### The band gap and shear modulus of crystals that contain potassium

For 9 crystals that contain potassium, the band gap and shear modulus were calculated with r2SCAN using the unnamed code, and the results are collected in the table below.

<table>
<tr><th>crystal</th><th>band gap (eV)</th><th>shear modulus (GPa)</th></tr>
<tr><td>K4CdAs2 (R-3m)</td><td>0.981</td><td>7.8</td></tr>
<tr><td>K4I3Cl (Im-3m)</td><td>4.242</td><td>7.9</td></tr>
<tr><td>KMgBi (P4/nmm)</td><td>0.967</td><td>14.4</td></tr>
<tr><td>K2PdC2 (P-3m1)</td><td>1.579</td><td>16.2</td></tr>
<tr><td>KGeSb (P6_3mc)</td><td>0.496</td><td>18.7</td></tr>
<tr><td>KTiS2 (P-3m1)</td><td>0.000</td><td>37.1</td></tr>
<tr><td>KLaHfO4 (P4/nmm)</td><td>3.860</td><td>44.7</td></tr>
<tr><td>KLaHf2O6 (Fm-3m)</td><td>3.190</td><td>102.8</td></tr>
<tr><td>KLaTi2O6 (Fm-3m)</td><td>2.188</td><td>117.6</td></tr>
</table>

No clear connection between the shear modulus and the band gap can be discerned in these data. Among these crystals, the band gap is largest for K4I3Cl (4.242 eV) and smallest for KTiS2 (0.000 eV). Separating the 3 crystals that contain lanthanum from the remainder gives mean values of the band gap of 3.079 eV and 1.377 eV, respectively.